# Density, mean nearest-neighbour distance and Debye temperature of crystals that contain sulfur, as calculated

The table below lists 8 crystals that contain sulfur with their density, mean nearest-neighbour distance and Debye temperature. All of these values come from BEEF-vdW calculations run in VASP.

| crystal | structure | density (g/cm³) | mean nearest-neighbour distance (Å) | elastic Debye temperature (K) |
|---|---|---|---|---|
| InAgS2 | I-42d | 4.596 | 2.5393 | 198 |
| Sr2Sb2S3O2 | C2/m | 4.423 | 2.3577 | 246 |
| TlCuS2 | P-4m2 | 5.821 | 2.4240 | 211 |
| AgHgSCl | Pmma | 5.569 | 2.5477 | 104 |
| Pb2SeS3 | Fmm2 | 6.335 | 2.4883 | 197 |
| Pt4Se3S | Pm-3m | 11.836 | 2.6401 | 205 |
| CuInS2 | P-4m2 | 4.512 | 2.3993 | 275 |
| TiZnCu2Se2S2 | Fmm2 | 4.496 | 2.3545 | 253 |

If you sort by Debye temperature, the mean nearest-neighbour distance tends to drop as you go along. It is a tendency, not a strict rule. Not every pair fits. For Pt4Se3S the Debye temperature is 205 K and for Pb2SeS3 it is 197 K, so Pt4Se3S is ahead there. Its mean nearest-neighbour distance, however, is larger: 2.6401 Å for Pt4Se3S, 2.4883 Å for Pb2SeS3. The Debye temperature is highest for CuInS2 (275 K) and lowest for AgHgSCl (104 K).